# Calculated longitudinal speed of sound, Poisson's ratio, lattice parameter a and Fermi velocity of crystals of the Cu3Au type

The table lists the longitudinal speed of sound, Poisson's ratio, lattice parameter a and Fermi velocity of 14 crystals of the Cu3Au type, calculated with PBEsol in VASP.

| crystal | longitudinal speed of sound (km/s) | Poisson's ratio | a (Å) | mean Fermi velocity (×10⁵ m/s) |
|---|---|---|---|---|
| CdAu3 | 3.3 | 0.42 | 4.124 | 11.807 |
| MgCd3 | 3.2 | 0.40 | 4.349 | 12.432 |
| NiAg3 | 4.2 | 0.38 | 3.918 | 4.944 |
| MnAg3 | 4.0 | 0.37 | 4.026 | 5.185 |
| NbFe3 | 6.2 | 0.33 | 3.623 | 3.472 |
| Ni3Pd | 5.8 | 0.31 | 3.585 | 2.604 |
| Ir3Si | 5.4 | 0.30 | 3.795 | 2.975 |
| Co3Pd | 6.0 | 0.29 | 3.591 | 3.204 |
| Mg3Ni | 5.7 | 0.28 | 4.102 | 7.444 |
| TaZn3 | 4.9 | 0.27 | 3.870 | 5.945 |
| Mg3Sn | 4.7 | 0.27 | 4.445 | 9.645 |
| La3Sn | 3.4 | 0.26 | 4.949 | 3.292 |
| TiIr3 | 5.6 | 0.26 | 3.834 | 4.857 |
| Ti3Al | 7.0 | 0.25 | 4.001 | 2.374 |

- At 7.0 km/s, the longitudinal speed of sound of Ti3Al is the highest in the set. That of MgCd3, 3.2 km/s, is the lowest.
- In most cases, a higher longitudinal speed of sound goes with a smaller lattice parameter a.
- Ti3Al and Ir3Si run against this tendency: Ti3Al has the higher longitudinal speed of sound (7.0 km/s against 5.4 km/s), yet its lattice parameter a is larger (4.001 Å against 3.795 Å).